Table of band gaps for crystals of three elements

This table covers 9 crystals of three elements. It gives their band gaps, calculated with MS2. The program was GPAW. Structures: relaxed first with PBEsol, a separate method. The mean atomic mass is not a calculated result. It follows from the formula.

\begin{tabular}{lrrr}
\hline
crystal & structure & mean atomic mass (u) & band gap (eV) \\
\hline
Cu3Ag3Sn2 & Pmm2 & 94.0 & 0.000 \\
TiPdSi2 & Pmc2\_1 & 52.6 & 0.000 \\
NbAl10Mo & R-3 & 38.2 & 0.000 \\
Mg3ZnS4 & Pm-3m & 33.3 & 0.379 \\
Cd2SeS & P-4m2 & 84.0 & 1.129 \\
Rb2TeSe4 & C2/m & 87.8 & 1.170 \\
Rb2SnCl6 & Fm-3m & 55.8 & 3.039 \\
CsNa3I4 & Pm-3m & 88.7 & 3.635 \\
LiNbO3 & R3c & 29.6 & 3.791 \\
\hline
\end{tabular}

The band gap does not predict the mean atomic mass here. No clear tendency is visible.